# Calculated surface energy and mean nearest-neighbour distance for films with (100) faces

The table lists surface energy and mean nearest-neighbour distance for 8 films with (100) faces, calculated with MACE-MPA-0 in MACE.

```
crystal         crystal structure    film  surface energy (J/m²)  mean nearest-neighbour distance (Å)
ThGaSi(100)                 I-4m2   8.3 Å                   1.16                                 2.66
Ca4P2O(100)                I4/mmm   8.9 Å                   0.76                                 2.55
TiGe2(100)                   Fddd   5.0 Å                   1.38                                 2.53
LaCuSbO(100)               P4/nmm   6.1 Å                   0.85                                 2.40
HfSiO(100)                 P4/nmm   4.9 Å                   1.27                                 2.18
Si5Ge3C2(100)               I-4m2   5.4 Å                   0.97                                 2.14
Na2BiSbO4(100)                 C2  14.7 Å                   0.45                                 2.14
TiMoN(100)                  I-4m2   8.5 Å                   1.96                                 2.04
```

This table shows no consistent relation between the surface energy and the mean nearest-neighbour distance. The mean nearest-neighbour distance spans 2.04 Å (TiMoN(100)) to 2.66 Å (ThGaSi(100)).